Computed maximum gap near the Fermi level and distance to the site's neighbours for point defects in crystals that contain gallium

The table holds 7 point defects in crystals that contain gallium with their maximum gap near the Fermi level and distance to the site's neighbours, all calculated with r2SCAN using the unnamed plane-wave code.

```
crystal    crystal structure                                                             defect  max. gap near the Fermi level (eV)  mean distance to neighbours (Å)
GaAs             zinc blende                                         Cl-doped, cell of 54 atoms                                 0.7                             2.71
AlGaInSb3                 Cm                                         Ge-doped, cell of 36 atoms                                 0.7                             2.55
Sc2AlGaN4                I-4                                         Ge-doped, cell of 32 atoms                                 3.2                             1.88
Ba2NbGaO6             P4/mmm                                          N-doped, cell of 40 atoms                                 1.0                             2.01
GaIn2AsP2                 Cm                                         Pb-doped, cell of 36 atoms                                 0.4                             2.72
Ga7InP8                I-4m2                                         As-doped, cell of 32 atoms                                 1.7                             2.45
Ga2AsP                    Cm  Ge-doped, +2% biaxial strain in the (010) plane, cell of 32 atoms                                 0.9                             2.48
```

Pb-doped GaIn2AsP2 has the largest distance to the site's neighbours in the table (2.72 Å), and Ge-doped Sc2AlGaN4 has the smallest distance to the site's neighbours (1.88 Å). Where the maximum gap near the Fermi level is larger, the distance to the site's neighbours is usually smaller. The rule is not strict. One exception is As-doped Ga7InP8: its maximum gap near the Fermi level is larger than that of N-doped Ba2NbGaO6 (1.7 eV against 1.0 eV), yet its distance to the site's neighbours is larger (2.45 Å against 2.01 Å). Averaged over the 3 crystals that contain arsenic, the distance to the site's neighbours is 2.64 Å. For the rest it is 2.22 Å.